# Table of ionisation energy, electron affinity and band gap for films with (010) faces that contain phosphorus

Listed here are 6 films with (010) faces that contain phosphorus with their ionisation energy, electron affinity and band gap. These are calculated values, obtained with PBE0@PBE in GPAW 26.7.0, not measurements. Before these calculations, the structures had been relaxed with another method, r2SCAN.

```
crystal         crystal structure    film  ionisation energy (eV)  electron affinity (eV)  band gap (eV)
Al4As3P(010)                   Cm   4.0 Å                    6.58                    3.07           3.52
AlGaIn2P4(010)                 Cm  10.1 Å                    6.13                    3.70           2.43
Sr3P4(010)                   Fdd2  12.9 Å                    3.96                    1.73           2.23
AlIn2AsP2(010)                 Cm   6.2 Å                    6.06                    4.10           1.95
Al3As2P(010)                 Imm2   6.0 Å                    6.36                    4.52           1.84
HgP4(010)                  P2_1/c  15.6 Å                    5.61                    3.86           1.75
```

Of the crystals listed, Al3As2P(010) has the largest electron affinity, at 4.52 eV, and Sr3P4(010) has the smallest electron affinity, at 1.73 eV. The band gap and the electron affinity tend to run in opposite directions here. Where the band gap is larger, the electron affinity is mostly smaller. One exception is Al4As3P(010). Its band gap is larger than that of Sr3P4(010) (3.52 eV against 2.23 eV), yet its electron affinity is larger (3.07 eV against 1.73 eV).